Calculations with r2SCAN+rVV10 in VASP 6.6.1 supplied the minimum direct gaps shown below for 9 crystals of two elements. Structural relaxation had been carried out earlier with PBEsol. The mean atomic mass requires no calculation beyond the formula itself.

```
crystal  structure  minimum direct gap (eV)  mean atomic mass (u)
LiO          P-62m                    3.556                    11
NaO          P-62m                    2.898                    19
KO           P-62m                    2.705                    28
SnO2      P4_2/nmc                    1.667                    50
SnO2      fluorite                    2.012                    50
RbO          P-62m                    2.472                    51
La2O3        P-3m1                    4.301                    65
BaCl2         Pnma                    5.489                    69
Cs2Te         Pnma                    2.322                   131
```

At one end of the range stands BaCl2, with a minimum direct gap of 5.489 eV. At the other stands SnO2 (P4_2/nmc), with 1.667 eV. The minimum direct gap and the mean atomic mass show no clear relation in this table. Descending a group in one element gives the series LiO 3.556 eV, NaO 2.898 eV, KO 2.705 eV, RbO 2.472 eV, and the minimum direct gap falls at every step.